What follows is a table of 7 crystals of three elements. The density and volume per atom in it were calculated at the TM level with VASP. The mean atomic mass is listed for reference. It is fixed by the composition, not computed.

| crystal | structure | density (g/cm³) | mean atomic mass (u) | volume per atom (Å³) |
|---|---|---|---|---|
| Sr3Ga2S6 | I4/mmm | 3.809 | 54.06 | 23.57 |
| CaSiAs2 | I-42d | 3.902 | 54.50 | 23.19 |
| CaReF6 | R-3m | 5.636 | 42.53 | 12.53 |
| NbInO4 | P2/c | 6.181 | 45.29 | 12.17 |
| ZrCo2Si2 | I4/mmm | 6.685 | 53.05 | 13.18 |
| TaInO4 | P2/c | 8.153 | 59.96 | 12.21 |
| TaCo2Si2 | I4/mmm | 9.507 | 71.00 | 12.40 |

Of all the entries, NbInO4 has the smallest volume per atom (12.17 Å³), while Sr3Ga2S6 has the largest (23.57 Å³). On the whole, density and volume per atom move in opposite directions here. Where the density is higher, the volume per atom is usually smaller.

TaCo2Si2 and NbInO4 go against the trend. The density is higher for TaCo2Si2 (9.507 g/cm³ versus 6.181 g/cm³), but the volume per atom of TaCo2Si2 (12.40 Å³) is larger than that of NbInO4 (12.17 Å³). Why is TaCo2Si2 denser than NbInO4 when its volume per atom is larger? Its atoms are heavier, 71.00 u on average against 45.29 u, and that more than makes up for the extra volume.